**Table of formation energy and volume per atom, crystals that contain tellurium**

This table holds calculated formation energy and volume per atom for 15 crystals that contain tellurium. The calculations used LDA as implemented in CP2K 2026.2.

```
crystal	formation energy (eV/atom)	volume per atom (Å³)
Sc2InBiTe6 (Pm)	-0.736	29.85
CdCu2SnTe4 (Aem2)	-0.109	29.20
Mg3Zn5Te2Se6 (P1)	-0.755	24.74
Sb2P2Te3Se3 (Pm)	0.019	26.68
Al2TeSe (P-6m2)	-0.512	27.05
Sb2As2Te3Se3 (Pm)	-0.057	27.63
ZnSnTe2 (P-6m2)	-0.114	35.72
ZnCdTe2 (Pmc2_1)	-0.384	30.31
In2Sb2Te3Se3 (Imm2)	-0.185	27.07
Mg4Te3Se (Pmm2)	-0.897	31.16
TiSn3Te4S4 (R3m)	-0.452	26.61
Sb4Te5Se (R-3m)	-0.147	30.40
Ga2Sb2Te3Se3 (Cm)	-0.172	26.70
Ga2Ge2Te5 (P-3m1)	-0.132	25.83
Hg3PbTe4 (P-43m)	-0.084	36.54
```

- Across these crystals, the formation energy does not follow the volume per atom in any clear way.
- Sb2P2Te3Se3 and Al2TeSe have nearly the same volume per atom (26.68 Å³ and 27.05 Å³) but clearly different formation energy (0.019 eV/atom and -0.512 eV/atom).
- For Hg3PbTe4 the volume per atom is 36.54 Å³, the largest volume per atom listed. For Mg3Zn5Te2Se6 it is 24.74 Å³, the smallest volume per atom listed.

With LDA, expect slightly smaller volumes than measured and correspondingly slightly higher densities.